# Shear modulus, elastic constant C13 and density across crystals that contain lanthanum

This table brings together 10 crystals that contain lanthanum and reports their shear modulus, elastic constant C13 and density, which we compute with PBEsol in the unnamed plane-wave code. Unlike the other columns, the mean atomic mass needs no calculation, since the formula fixes it.

| crystal | shear modulus (GPa) | C13 (GPa) | mean atomic mass (u) | density (g/cm³) |
|---|---|---|---|---|
| LaMg7 (P4/mmm) | 23.45 | 29.47 | 38.63 | 2.61 |
| La2Sb (I4/mmm) | 31.06 | 36.89 | 133.19 | 7.06 |
| La2Se3 (P-3m1) | 16.28 | 47.07 | 102.95 | 5.93 |
| La2CuAu (P4/mmm) | 19.59 | 53.68 | 134.58 | 9.19 |
| LaPtSb (P-6m2) | 32.13 | 54.91 | 151.92 | 10.22 |
| La2MgHfO6 (R3) | 58.34 | 56.27 | 57.66 | 7.40 |
| LaCrSbO (P4/nmm) | 41.64 | 57.86 | 82.17 | 6.85 |
| LaCd2Ru2B (P4/mmm) | 63.52 | 91.43 | 96.11 | 8.91 |
| LaAl2N3 (P-3m1) | 72.65 | 108.42 | 39.15 | 5.87 |
| LaZrN2 (R-3m) | 123.13 | 133.49 | 64.54 | 7.53 |

At the top of the range in elastic constant C13 stands LaZrN2 with 133.49 GPa. At the bottom stands LaMg7 with 29.47 GPa. Crystals with a higher shear modulus tend to have a higher elastic constant C13 as well. Compare LaMg7 with La2Se3: the shear modulus of LaMg7, 23.45 GPa, exceeds that of La2Se3, 16.28 GPa, yet the elastic constant C13 of LaMg7, 29.47 GPa, is lower than the 47.07 GPa of La2Se3.